Screening results: formation energy, minimum direct gap and volume per atom for crystals that contain arsenic

For this screening we calculated the formation energy, minimum direct gap and volume per atom of 9 crystals that contain arsenic using PBEsol as implemented in VASP, and the results are collected in the table.

\begin{tabular}{lrrrr}
\hline
crystal & structure & formation energy (eV/atom) & minimum direct gap (eV) & volume per atom (Å³) \\
\hline
BaPb2As2O8 & P1 & -1.70 & 3.55 & 15.253 \\
Al7As6P & R3m & -0.45 & 1.93 & 22.554 \\
Ga5As2P3 & I-4m2 & -0.36 & 1.17 & 21.080 \\
AlGa3AsP3 & P3m1 & -0.41 & 1.02 & 20.811 \\
Ga3Sb2As5 & Imm2 & -0.08 & 0.86 & 26.547 \\
Ga3InAs2P2 & Cm & -0.31 & 0.67 & 22.618 \\
Al5In3As8 & P3m1 & -0.32 & 0.56 & 24.810 \\
AlGa2InAs4 & Amm2 & -0.29 & 0.32 & 24.091 \\
AlIn3As3P & Pm & -0.26 & 0.31 & 26.039 \\
\hline
\end{tabular}

Among these crystals, BaPb2As2O8 has the largest minimum direct gap, at 3.55 eV, while AlIn3As3P has the smallest minimum direct gap, at 0.31 eV. Sorting the table by formation energy shows that the minimum direct gap mostly goes the other way, so a higher formation energy tends to go with a smaller minimum direct gap. Not every crystal fits, though. Ga3Sb2As5 has a formation energy of −0.08 eV/atom against −0.32 eV/atom for Al5In3As8, but its minimum direct gap, at 0.86 eV, is larger than the 0.56 eV of Al5In3As8.